The density of states near the Fermi level and surface energy of 7 films with (311) faces were computed with VASP, using PBE, and are shown in the following table.

```
crystal,crystal structure,film,DOS within 0.2 eV of the Fermi level (states/eV per atom),surface energy (J/m²)
W(311),bcc,4.8 Å,0.94,3.6
Be2B(311),antifluorite,11.0 Å,0.32,3.0
Ru(311),fcc,9.2 Å,1.41,2.9
V(311),bcc,5.9 Å,1.68,2.7
Ni(311),fcc,9.5 Å,1.71,2.3
Au(311),fcc,12.5 Å,0.30,0.9
NiAs2(311),fluorite,8.8 Å,0.52,0.8
```

We see no clear connection between the density of states near the Fermi level and the surface energy of these crystals. No crystal in the table exceeds the surface energy of W(311), which is 3.6 J/m², and none falls below that of NiAs2(311), which is 0.8 J/m².